## The transverse speed of sound and maximum zone-centre phonon frequency without LO shift of crystals that contain strontium

I ran PBEsol calculations in Quantum ESPRESSO for 9 crystals that contain strontium, and the table below gives the transverse speed of sound and maximum zone-centre phonon frequency without LO shift that came out of them.

| crystal | structure | transverse speed of sound (km/s) | max. phonon at Γ, no LO shift (cm⁻¹) |
|---|---|---|---|
| SrRh2 | cubic Laves | 2.26 | 229.10 |
| SrIF | P6_3/mmc | 2.12 | 260.82 |
| SrCd2As2 | P-3m1 | 2.22 | 168.82 |
| SrB6 | Pm-3m | 5.66 | 1227.72 |
| SrHfO3 | cubic perovskite | 3.70 | 597.48 |
| SrHfS3 | cubic perovskite | 2.83 | 365.07 |
| SrSnO3 | cubic perovskite | 3.88 | 695.47 |
| SrSi2 | I4_1/amd | 3.38 | 436.37 |
| SrHfSe3 | cubic perovskite | 2.26 | 229.18 |

Of all the crystals in the table, SrB6 has the highest maximum zone-centre phonon frequency without LO shift, at 1227.72 cm⁻¹, while SrCd2As2 has the lowest, at 168.82 cm⁻¹. The transverse speed of sound follows the maximum zone-centre phonon frequency without LO shift fairly well, in the sense that crystals whose maximum zone-centre phonon frequency without LO shift is higher mostly have a higher transverse speed of sound too. An example that does not follow the pattern is SrIF, whose maximum zone-centre phonon frequency without LO shift of 260.82 cm⁻¹ exceeds the 229.10 cm⁻¹ of SrRh2, while the transverse speed of sound of SrIF (2.12 km/s) is lower than that of SrRh2 (2.26 km/s).